### Crystals of space group P4/mmm that contain oxygen, lattice parameter a, density and band gap

The table lists lattice parameter a, density and band gap for 13 crystals of space group P4/mmm that contain oxygen, all computed with PW91 in VASP.

| crystal | a (Å) | density (g/cm³) | band gap (eV) |
|---|---|---|---|
| Mg2ScNbO6 | 3.9891 | 3.63 | 1.0 |
| BaHf2PbO6 | 4.1740 | 9.11 | 3.4 |
| K2NbSbO6 | 4.0254 | 4.97 | 0.3 |
| ZnFeO2 | 3.0235 | 6.24 | 0.0 |
| MgZnO2 | 3.0370 | 5.11 | 1.5 |
| Ba2ScNbO6 | 4.1569 | 5.82 | 0.4 |
| Sr2ScNbO6 | 4.0876 | 4.94 | 0.7 |
| Ba2TiSnO6 | 4.1163 | 6.43 | 1.7 |
| Ba2HfTiO6 | 4.1320 | 7.09 | 1.7 |
| CaCuO2 | 3.8776 | 4.67 | 0.0 |
| Ba2ZrTiO6 | 4.1492 | 5.98 | 1.8 |
| Ca2ScNbO6 | 4.0391 | 3.92 | 1.4 |
| LaLu2YO6 | 4.2006 | 7.55 | 2.1 |

Crystals with a larger band gap mostly have a larger lattice parameter a too. Compare MgZnO2 and Ba2ScNbO6: the band gap of MgZnO2 is larger (1.5 eV against 0.4 eV), while its lattice parameter a is smaller (3.0370 Å against 4.1569 Å).

Volumes calculated with PW91 are usually a little above measured ones, so densities end up a little low.